### Films with (0001) faces: net spin moment per atom and density of states near the Fermi level

Here is what I got for 6 films with (0001) faces. The table lists their net spin moment per atom and density of states near the Fermi level, all calculated with vdW-DF-C09 in SIESTA 5.4.2. For the structures I used PBE relaxations done in advance, with a different method from the one used here.

| crystal | crystal structure | film | net moment per atom (μB) | DOS within 0.2 eV of the Fermi level (states/eV per atom) |
|---|---|---|---|---|
| TiAg2(0001) | – | 14 Å, Ti at the surface | 0.30 | 0.9 |
| Co2Ru(0001) | CdI2 type | 6.2 Å | 0.93 | 1.7 |
| Co(0001) | – | 14 Å, Co at the surface | 1.59 | 0.9 |
| Co5Ag2(0001) | – | 14 Å, Ag at the surface | 1.11 | 0.8 |
| Fe2Co5(0001) | – | 14 Å, Fe at the surface | 1.85 | 1.1 |
| Co5Ni2(0001) | – | 14 Å, Ni at the surface | 1.32 | 1.1 |

I get the largest net spin moment per atom for Fe2Co5(0001), 1.85 μB, and the smallest net spin moment per atom for TiAg2(0001), 0.30 μB. The density of states near the Fermi level tells you little about the net spin moment per atom in this table. I don't see a consistent pattern.